Minimum direct gaps, calculated with HSEsol in VASP, for 7 crystals of space group I4/mmm that contain oxygen. Values are below. Structures were relaxed beforehand with a different method, PBEsol. Mean atomic mass was taken from the chemical formula. No calculation involved.

```
crystal,mean atomic mass (u),minimum direct gap (eV)
Bi2SO2,96.4,2.3
TiPb2O4,75.2,2.6
Ba4Zr2SnPbO12,62.5,2.7
Mg4Sb2O,51.0,1.5
Sr2TiO4,41.0,3.6
Sc2SeO2,40.2,3.1
Y2Ti2S2O5,38.0,1.7
```

Sr2TiO4 has the largest minimum direct gap in the table, 3.6 eV. Mg4Sb2O has the smallest, 1.5 eV. No clear link between mean atomic mass and minimum direct gap in this table.